# Volume per atom, density of states near the Fermi level and formation energy calculated for crystals that contain sulfur

Listed below are 8 crystals that contain sulfur together with their volume per atom, density of states near the Fermi level and formation energy. These quantities were computed at the PBE+D3(BJ) level, and VASP 6.6.1 was used for all calculations.

| crystal | structure | volume per atom (Å³) | DOS within 0.2 eV of the Fermi level (states/eV per atom) | formation energy (eV/atom) |
|---|---|---|---|---|
| TiSeS | C2/m | 19.298 | 0.221 | -1.264 |
| Pt3Te3Se2S | P3m1 | 21.441 | 0.331 | -0.357 |
| GaAgSeS | P-6m2 | 23.619 | 0.417 | -0.103 |
| TiTeS | P-6m2 | 21.344 | 0.769 | -0.887 |
| TaNbPdS6 | Cm | 18.553 | 0.154 | -0.943 |
| HfTaTe2S2 | P2/m | 23.415 | 0.491 | -0.942 |
| HgS | NiAs type | 21.326 | 0.221 | -0.009 |
| ReSnSe3S | P3m1 | 21.564 | 0.554 | -0.088 |

Of all entries, TiTeS shows the highest density of states near the Fermi level (0.769 states/eV per atom) and TaNbPdS6 the lowest (0.154 states/eV per atom). A higher density of states near the Fermi level is generally accompanied by a larger volume per atom, although the trend is not strict. A deviation is observed for TiTeS compared with GaAgSeS. Its density of states near the Fermi level is higher (0.769 states/eV per atom against 0.417 states/eV per atom), but its volume per atom (21.344 Å³) is smaller than that of GaAgSeS (23.619 Å³). A mean density of states near the Fermi level of 0.530 states/eV per atom is obtained for the 3 crystals that contain tellurium, and one of 0.313 states/eV per atom for the remaining crystals.